Zirconium-doped crystals: change in volume per atom, distance to the site's neighbours and maximum gap near the Fermi level

Calculations with PBEsol in VASP were carried out for 10 zirconium-doped crystals, and the resulting change in volume per atom, distance to the site's neighbours and maximum gap near the Fermi level are tabulated below.

```
crystal     crystal structure                      defect  change in volume (%)  mean distance to neighbours (Å)  max. gap near the Fermi level (eV)
La3ScO6                    R3  Zr-doped, cell of 30 atoms                -1.550                           2.1895                               3.390
Y3Sc2InN6                P3m1  Zr-doped, cell of 36 atoms                 0.129                           2.2555                               0.341
Hf3TiO8                 I-42m  Zr-doped, cell of 24 atoms                 0.417                           2.0499                               3.369
Hf2SiSnO8               I-4m2  Zr-doped, cell of 24 atoms                 0.473                           2.0629                               3.485
HfTiO4                 P2_1/m  Zr-doped, cell of 24 atoms                 3.506                           2.0246                               3.435
ScBiO3                    R3c  Zr-doped, cell of 30 atoms                 0.894                           2.1050                               2.907
LiGdSe2                  R-3m  Zr-doped, cell of 28 atoms                -2.203                           2.7238                               0.907
BaSr2Ti3O9              P-3m1  Zr-doped, cell of 30 atoms                 2.928                           2.0609                               1.917
HfO2                   P2_1/c  Zr-doped, cell of 24 atoms                 0.398                           2.1476                               3.874
KLiNb2O6                   C2  Zr-doped, cell of 30 atoms                 3.449                           2.0764                               2.799
```

Zr-doped HfTiO4 has the largest change in volume per atom of the table, 3.506 %, and Zr-doped LiGdSe2 the smallest, -2.203 %. Where the distance to the site's neighbours is larger, the change in volume per atom is usually smaller. Zr-doped KLiNb2O6 does not follow this tendency. Compared with Zr-doped Hf3TiO8, it has the larger distance to the site's neighbours (2.0764 Å against 2.0499 Å), but the larger change in volume per atom (3.449 % against 0.417 %). For the 3 crystals that contain titanium, the change in volume per atom averages 2.284 %. The remaining crystals average 0.227 %.